Films with (0001) faces: surface energy, density of states near the Fermi level and work function

This table covers 8 films with (0001) faces. The surface energy, density of states near the Fermi level and work function shown for each were calculated with PBE, with ABINIT 10.8.3 as the code.

```
crystal      crystal structure    film  surface energy (J/m²)  DOS within 0.2 eV of the Fermi level (states/eV per atom)  work function (eV)
Ir2Ru(0001)          CdI2 type  20.1 Å                   2.05                                                       1.02               5.278
Ru(0001)                   hcp  12.9 Å                   2.62                                                       1.04               5.022
Ag(0001)                   hcp   9.6 Å                   0.72                                                       0.31               4.457
Ti(0001)                   hcp  16.2 Å                   1.95                                                       1.44               4.418
Al2Cu(0001)          CdI2 type  12.4 Å                   1.16                                                       0.43               4.273
LiAg2(0001)              P-3m1  13.7 Å                   0.57                                                       0.30               3.975
In(0001)                  R-3m   9.8 Å                   0.33                                                       0.51               3.962
Pb(0001)                   hcp  11.7 Å                   0.24                                                       0.60               3.813
```

The surface energy and the work function mostly move together here. A crystal with a higher surface energy usually also has a larger work function. One exception is Ru(0001) compared with Ir2Ru(0001): Ru(0001) has the higher surface energy of the two (2.62 J/m² against 2.05 J/m²), yet its work function is smaller (5.022 eV against 5.278 eV). Looking at the surface energy, Ru(0001) comes out on top with 2.62 J/m², and Pb(0001) comes last with 0.24 J/m².